The table lists 9 crystals of space group Pm that contain nitrogen. For each, it gives the band gap, lattice parameter c and lattice parameter b. The values were calculated with r2SCAN+SOC in the unnamed code.

```
crystal,band gap (eV),c (Å),b (Å)
Ta2VCN2,0.0,5.17,2.8432
Ta2RuCN2,0.0,5.26,2.9217
Ta2WCN2,0.0,5.23,2.8860
Ta2NbCN2,0.0,5.28,2.9255
GaIn3N4,0.3,6.00,3.4460
AlIn3N4,0.7,5.97,3.4163
Ge2SnN4,1.5,8.26,3.1928
SiGeSnN4,2.2,8.18,3.1227
Si5SnN8,3.5,7.85,2.9850
```

A larger lattice parameter c generally went with a larger band gap. This was a tendency, not a strict rule. The tendency failed for Ge2SnN4 and Si5SnN8. Ge2SnN4 had a larger lattice parameter c (8.26 Å against 7.85 Å). But its band gap of 1.5 eV was smaller than the 3.5 eV of Si5SnN8.